**Crystals of four elements: density and volume per atom**

This table holds density and volume per atom of 15 crystals of four elements. None of it is measured. I calculated everything with PET-OMat-S in UPET. Unlike the other columns, the mean atomic mass needs no calculation. The formula gives it.

```
crystal	structure	density (g/cm³)	volume per atom (Å³)	mean atomic mass (u)
RbTiPBr2	P-6m2	3.54	30.39	64.8
AlIn2As2P5	R3m	3.92	23.79	56.1
TiNbMo2O10	P4mm	4.01	14.58	35.2
NaGe2BiP4	I-4	4.28	24.33	62.6
GaInSbP	P3m1	4.97	28.19	84.3
NaSrInHg	P4/mmm	5.87	30.12	106.5
Ba2CuHgO4	P4/mmm	6.60	18.97	75.3
MgCdHgO3	Cmc2_1	6.77	15.76	64.2
MnFeCoSi	F-43m	7.49	10.97	49.5
NbIrRu2O8	Cmm2	7.61	11.19	51.3
Fe2Co3Ni2Pd	Pmm2	9.12	11.66	64.0
MnAlPtSn	F-43m	9.40	17.48	98.9
Nb2PdPtSi2	Pmn2_1	9.81	15.34	90.6
Hf2TiTaN4	Cmmm	12.14	10.97	80.2
HfTa3NbC5	Imm2	12.63	11.50	87.4
```

Where the density is higher, the volume per atom is mostly smaller. Ba2CuHgO4 and TiNbMo2O10 go against this. Ba2CuHgO4 has the higher density (6.60 g/cm³ against 4.01 g/cm³), yet its volume per atom is larger: 18.97 Å³ against 14.58 Å³. Why is Ba2CuHgO4 denser than TiNbMo2O10 despite more room per atom? Density is mean atomic mass divided by volume per atom, and the mean atomic mass of Ba2CuHgO4 is higher: 75.3 u against 35.2 u. Nb2PdPtSi2 and MnFeCoSi break the tendency too. Nb2PdPtSi2 has the higher density (9.81 g/cm³ against 7.49 g/cm³), yet its volume per atom is larger (15.34 Å³ against 10.97 Å³). I note that Nb2PdPtSi2 has the larger volume per atom and still the higher density. The reason is the mass of its atoms, 90.6 u on average compared with 49.5 u for MnFeCoSi. 4 crystals contain phosphorus. Their volume per atom averages 26.68 Å³, against 15.32 Å³ for the remaining ones.